Table of calculated minimum direct gap and ionisation energy for films with (001) faces that contain fluorine

For 12 films with (001) faces that contain fluorine, the minimum direct gap and ionisation energy were calculated with HSE06@PBE. The calculations were performed with GPAW 26.7.0, and the results are collected in the table. The crystal structures were relaxed beforehand with PBE.

```
crystal       crystal structure                     film  minimum direct gap (eV)  ionisation energy (eV)
Na3HF2(001)                C2/m                    6.3 Å                    5.273                     5.6
HfNF(001)                   P-1                   15.9 Å                    3.326                     6.1
SnF2(001)              P4_12_12                    8.5 Å                    5.399                     6.6
Rb2K3F5(001)                  –  14 Å, Rb at the surface                    6.698                     7.2
RbF(001)              rock salt                    8.6 Å                    6.763                     7.5
PbF2(001)                  Pnma                   11.7 Å                    5.878                     7.6
K3Ag2F5(001)                  –  14 Å, Ag at the surface                    4.527                     7.7
KF(001)               rock salt                    8.1 Å                    7.084                     7.8
NaF(001)              rock salt                   11.7 Å                    7.684                     8.6
MgF2(001)                rutile                    7.7 Å                    8.112                     9.7
ZnF2(001)                rutile                    4.8 Å                    6.313                     9.9
CaZnF4(001)              I4_1/a                   11.2 Å                    7.315                    10.3
```

The ionisation energy is highest for CaZnF4(001) (10.3 eV) and lowest for Na3HF2(001) (5.6 eV). In general, a higher ionisation energy is accompanied by a larger minimum direct gap. Counter to this tendency, the minimum direct gap of K3Ag2F5(001) (4.527 eV) is smaller than that of Rb2K3F5(001) (6.698 eV), even though the ionisation energy of K3Ag2F5(001) is higher (7.7 eV vs 7.2 eV). Comparable values of the ionisation energy are obtained for K3Ag2F5(001) and KF(001) (7.7 eV and 7.8 eV). Their minimum direct gaps, however, are clearly different: 4.527 eV for K3Ag2F5(001) and 7.084 eV for KF(001).